Results for crystals of space group R-3: Debye temperature and mean nearest-neighbour distance

Below are the calculated Debye temperature and mean nearest-neighbour distance of 10 crystals of space group R-3. The calculations used LDA as implemented in the unnamed code.

| crystal | elastic Debye temperature (K) | mean nearest-neighbour distance (Å) |
|---|---|---|
| PdPt3Te8 | 216.6 | 2.69 |
| PdPt3Se8 | 247.5 | 2.51 |
| ScInO3 | 528.2 | 2.05 |
| YScO3 | 556.3 | 2.08 |
| MgSnO3 | 568.0 | 2.02 |
| ScGaO3 | 624.8 | 1.95 |
| MgGeO3 | 717.3 | 1.88 |
| MgTiO3 | 749.9 | 1.88 |
| TeSO6 | 794.1 | 1.69 |
| MgSiO3 | 945.8 | 1.80 |

Among these crystals, PdPt3Te8 has the largest mean nearest-neighbour distance, 2.69 Å, and TeSO6 has the smallest, 1.69 Å. Crystals with a higher Debye temperature tend to have a smaller mean nearest-neighbour distance, though not in every case. A departure from this pattern is seen for YScO3 and ScInO3. Their Debye temperatures are 556.3 K and 528.2 K, so YScO3 has the higher Debye temperature, but the mean nearest-neighbour distances are 2.08 Å and 2.05 Å, so the mean nearest-neighbour distance of YScO3 is larger.